Crystals of space group P4/mmm: volume per atom and formation energy

Values of volume per atom and formation energy for 17 crystals of space group P4/mmm are given below. They were computed with UPET using PET-OMAD-S. The mean atomic mass listed for each crystal follows directly from its formula. These calculations do not show whether all of these crystals can be made. Some exist only on paper.

| crystal | volume per atom (Å³) | formation energy (eV/atom) | mean atomic mass (u) |
|---|---|---|---|
| CuMo | 13.4 | 0.2173 | 79.75 |
| InCu | 16.6 | 0.1296 | 89.18 |
| Al4CuAg | 17.3 | 0.0793 | 46.56 |
| NbMo | 16.4 | −0.0453 | 94.43 |
| HfTaMo2 | 17.0 | −0.0687 | 137.84 |
| Ge3SnTe2S2 | 24.1 | −0.0946 | 81.99 |
| LaY4Mg5 | 27.2 | −0.1057 | 61.61 |
| AlCu | 13.0 | −0.1751 | 45.26 |
| LiCdPt6 | 14.9 | −0.2751 | 161.23 |
| GeSnSe2 | 23.9 | −0.3142 | 87.32 |
| CaSnPb2 | 27.8 | −0.3910 | 143.30 |
| Li6AsP | 14.3 | −0.4552 | 18.44 |
| TaNbP2 | 15.8 | −0.5888 | 83.95 |
| HfTiC2 | 11.2 | −0.9049 | 62.59 |
| Cs2AgSbI6 | 42.1 | −0.9209 | 125.69 |
| LiAgCl2 | 19.1 | −1.1195 | 46.43 |
| Ca2ZnCdS4 | 20.3 | −1.3073 | 48.27 |

The largest value of formation energy belongs to CuMo (0.2173 eV/atom), the smallest to Ca2ZnCdS4 (−1.3073 eV/atom). No clear dependence of formation energy on volume per atom is apparent in these data. Crystals that contain copper (4 entries) have a mean formation energy of 0.0628 eV/atom, the others one of −0.5070 eV/atom.